For 16 crystals that contain iron, the net spin moments per atom were computed with r2SCAN+rVV10. The program used was VASP 6.6.1. The table summarises the results. The crystal structures used here had previously been relaxed with PBEsol. We should point out that the mean atomic mass is simply obtained from the formula and was not calculated.

| crystal | structure | net moment per atom (μB) | mean atomic mass (u) |
|---|---|---|---|
| Fe4B3 | C2/c | 1.1 | 37 |
| BaFe2SnO6 | R3 | 0.0 | 46 |
| GaIn2FeTe6 | P-6m2 | 0.3 | 112 |
| Fe3Se4 | C2/m | 0.6 | 69 |
| MnFe | CsCl type | 1.7 | 55 |
| Fe4N | Pm-3m | 2.1 | 47 |
| Sc3FeC4 | Immm | 0.1 | 30 |
| Li2FeO2 | P-3m1 | 0.8 | 20 |
| Li3Fe3TeO8 | R-3m | 0.9 | 30 |
| InFe3O6 | R3 | 0.5 | 38 |
| FeGe2 | I4/mcm | 0.0 | 67 |
| FeSbO4 | I-4m2 | 0.0 | 40 |
| Fe5Co4Ni | P4/mmm | 2.3 | 57 |
| TlFeCo2 | Heusler | 1.4 | 95 |
| MnFeCoNi | Pmm2 | 2.1 | 57 |
| TiFeO3 | R3c | 0.8 | 30 |

It is useful to divide the table into two groups. For the 3 crystals that contain cobalt, the mean net spin moment per atom is 1.9 μB. For the other crystals it is 0.7 μB. For the crystals listed, net spin moment per atom and mean atomic mass appear to be unrelated.